**Crystals that contain indium compared by minimum direct gap and effective hole mass**

We calculated the minimum direct gap and effective hole mass of 11 crystals that contain indium with PBEsol in VASP, and the results are listed below. Keep in mind that the mean atomic mass column is taken from the formula, not from the calculations.

| crystal | minimum direct gap (eV) | hole mass (mₑ) | mean atomic mass (u) |
|---|---|---|---|
| Sc3Al2InN6 (C2/m) | 0.75 | 0.29 | 32 |
| Sc3AlIn2N6 (Cm) | 1.45 | 0.73 | 40 |
| Ca3In2P4 (Pnnm) | 0.70 | 0.20 | 53 |
| AlInC3N6 (R3c) | 2.35 | 1.56 | 24 |
| Al2InBP4 (Cm) | 0.44 | 0.37 | 38 |
| ScGa2In3P6 (Cm) | 0.95 | 0.26 | 60 |
| NbInS2O2 (P2_1) | 1.76 | 1.51 | 51 |
| Sc2GaInB2N6 (C2) | 1.90 | 1.89 | 32 |
| GaInB2N4 (Amm2) | 1.81 | 0.50 | 33 |
| GaInSe3 (C2/m) | 1.04 | 0.54 | 84 |
| AlIn3SbP3 (Pmm2) | 0.44 | 0.11 | 73 |

If you sort the crystals by effective hole mass, the minimum direct gap generally climbs along with it, if not at every single step. Sc3AlIn2N6 goes against this: its effective hole mass is larger than that of GaInB2N4 (0.73 mₑ against 0.50 mₑ), yet its minimum direct gap is smaller (1.45 eV against 1.81 eV). Not all of these crystals are known to be makeable. Calculations like these cannot show that, and some of the crystals exist only on paper.